# Table of minimum direct gaps for crystals of space group R3m

I ran HSE06 calculations in VASP for 9 crystals of space group R3m. The table gives their minimum direct gaps. The structures were not relaxed with the method used here. That step was done with r2SCAN. The mean atomic mass column comes straight from the formula, not from any calculation.

| crystal | minimum direct gap (eV) | mean atomic mass (u) |
|---|---|---|
| NaCNO | 6.17 | 16.25 |
| InPbAsSe | 1.30 | 118.98 |
| GaInSe2 | 1.00 | 85.62 |
| GeTe | 1.07 | 100.11 |
| In2O3 | 2.44 | 55.53 |
| Al2O3 | 6.06 | 20.39 |
| Ga2O3 | 3.72 | 37.49 |
| Ba2AuN | 1.42 | 121.41 |
| ZrTiPb2O6 | 4.22 | 64.95 |

Minimum direct gap and mean atomic mass mostly move in opposite directions. Where the minimum direct gap is larger, the mean atomic mass is usually lower. Ba2AuN is one case that doesn't fit. Its minimum direct gap of 1.42 eV is larger than the 1.00 eV of GaInSe2. Its mean atomic mass of 121.41 u is higher than the 85.62 u of GaInSe2.